## Crystals of space group Fm-3m: effective electron mass and band gap

Below are PBEsol values of effective electron mass and band gap for 13 crystals of space group Fm-3m, obtained with FLEUR MaX-R8.1. Before these calculations, each structure was relaxed with r2SCAN. Mean atomic masses are taken from the formulas rather than computed.

```
crystal	electron mass (mₑ)	band gap (eV)	mean atomic mass (u)
Cs2PtI6	0.389	0.510	136
K3Sb	0.110	0.735	60
LaTaSn2O6	0.260	1.189	65
Cs2NbSbO6	0.329	1.354	58
Mg2TaAlO6	0.310	1.651	35
Rb2PtCl6	0.723	1.758	64
Ba2ZrTiO6	0.603	2.332	51
HfTiPb2O6	0.788	2.390	74
Ca2ZrTiO6	0.571	2.442	32
Ca2TaAlO6	0.736	3.589	38
Ba2TaAlO6	0.852	3.605	58
Tl2SiF6	0.531	4.782	61
Cs2NaYCl6	1.416	4.987	59
```

The band gap is largest for Cs2NaYCl6, at 4.987 eV, and smallest for Cs2PtI6, at 0.510 eV. Crystals with a larger band gap mostly have a larger effective electron mass as well. Counter to this, the effective electron mass of Tl2SiF6 (0.531 mₑ) is smaller than that of HfTiPb2O6 (0.788 mₑ), although Tl2SiF6 has the larger band gap (4.782 eV against 2.390 eV).